Computed minimum optical phonon frequency, volume per atom and maximum zone-centre phonon frequency without LO shift across crystals of space group I-4m2

Here we look at 16 crystals of space group I-4m2. Their minimum optical phonon frequency, volume per atom and maximum zone-centre phonon frequency without LO shift were calculated in VASP with PBE, and the table below shows the results.

```
crystal    min. optical phonon at Γ (cm⁻¹)  volume per atom (Å³)  max. phonon at Γ, no LO shift (cm⁻¹)
YTaSi2O8                               125                 11.29                               1024.01
HfNbSi2O8                              147                 10.90                               1005.06
ZrHfSi2O8                              141                 11.07                                979.64
LaTaGe2O8                               75                 13.14                                835.23
VGaO4                                 −353                 11.32                                677.66
ZrTiO4                                −168                 13.14                                635.25
Be4CdSe5                                49                 19.49                                564.96
Si5Ge                                  113                 20.91                                487.41
Si2Sn                                   66                 25.17                                426.92
Mg5Se3S2                                57                 25.29                                370.42
RbZn2AsS                                28                 27.80                                314.74
GaIn2As2P                               57                 26.58                                295.90
MgScSe2I                                18                 30.20                                283.44
Hg3Te2S                                 13                 33.42                                195.22
ZnHg4Te5                                19                 35.33                                164.88
SnBi                                    39                 31.61                                 82.38
```

The volume per atom ranges from 10.90 Å³ for HfNbSi2O8 up to 35.33 Å³ for ZnHg4Te5. There is a general tendency in the table for the volume per atom to decrease as the maximum zone-centre phonon frequency without LO shift increases. Contrary to this tendency, YTaSi2O8 has a higher maximum zone-centre phonon frequency without LO shift than HfNbSi2O8 (1024.01 cm⁻¹ against 1005.06 cm⁻¹), while its volume per atom is larger (11.29 Å³ against 10.90 Å³). For the 6 crystals in the table that contain oxygen, the volume per atom averages 11.81 Å³. The other crystals have a mean volume per atom of 27.58 Å³.

Volumes calculated with PBE are usually slightly larger than measured, which makes the densities slightly too low. A negative number in this table of phonon frequencies does not describe a real vibration with a minus sign but an imaginary frequency, and its presence means the structure would not stay in this form. These results do not establish that every crystal listed can be made, and some of them exist only on paper.